## Poisson's ratio, transverse speed of sound and elastic constant C11 for a set of crystals of four elements

For 10 crystals of four elements, the Poisson's ratio, transverse speed of sound and elastic constant C11 were calculated with PET-OMat-S, using UPET, and are given below.

```
crystal,structure,Poisson's ratio,transverse speed of sound (km/s),C11 (GPa)
CdNiTeSe,R3m,0.426,1.143,57.84
In5Ni2Ag2Bi,P3m1,0.389,1.309,87.73
NaGa2CuTe4,I-42m,0.349,1.540,44.30
NiCuTeSe,R3m,0.348,1.942,123.59
Zn4Hg2SeS5,P3m1,0.330,2.027,86.00
MgCdCu2O4,R3m,0.397,2.168,159.57
TaAlCoRu,P4mm,0.317,2.766,286.06
Al4CoRh2Ru,P4mm,0.258,3.778,311.13
NbWSi3Ge,P4mm,0.209,3.948,282.02
Zr2Ti5C3N4,R3m,0.240,5.228,451.25
```

Crystals with a higher transverse speed of sound mostly had a lower Poisson's ratio. One counterexample was MgCdCu2O4, whose transverse speed of sound of 2.168 km/s was higher than that of NaGa2CuTe4, at 1.540 km/s. Its Poisson's ratio, 0.397, was nevertheless higher than the 0.349 found for NaGa2CuTe4. Of the crystals in the table, CdNiTeSe had the highest Poisson's ratio, at 0.426, and NbWSi3Ge the lowest, at 0.209.